Listed below are the maximum atomic spin moments of 11 crystals that contain sulfur, as calculated with PBE in CP2K. Before these calculations, the crystal structures had been relaxed with PBEsol. The column for mean atomic mass comes straight from the formula of each crystal, not from the calculations.

\begin{tabular}{lrrr}
\hline
crystal & structure & max. spin moment of an atom (μB) & mean atomic mass (u) \\
\hline
MnCd2S3 & Imm2 & 4.649 & 63 \\
MnAu2GeS4 & I-42m & 4.494 & 81 \\
MnCd2S3 & I-4m2 & 4.464 & 63 \\
MnZn2S3 & I-4m2 & 4.421 & 47 \\
Ti2TaVS8 & Cmm2 & 1.368 & 49 \\
MnS2 & Pa-3 & 1.253 & 40 \\
Fe2PbS3 & Cmcm & 0.968 & 69 \\
YVSi2S2 & P4mm & 0.485 & 43 \\
GaMo4Se4S4 & Cm & 0.253 & 69 \\
TiNiBi2S6 & R3 & 0.000 & 72 \\
Hf2TiS6 & Immm & 0.000 & 66 \\
\hline
\end{tabular}

No clear connection between maximum atomic spin moment and mean atomic mass can be seen in these data. Of the entries, 5 contain manganese. Their mean maximum atomic spin moment is 3.856 μB, while the remaining crystals average 0.512 μB. MnAu2GeS4 and MnZn2S3 have nearly the same maximum atomic spin moment (4.494 μB and 4.421 μB) but clearly different mean atomic mass: 81 u against 47 u.

Some of these crystals exist only on paper. The calculations do not tell whether all of them can be made.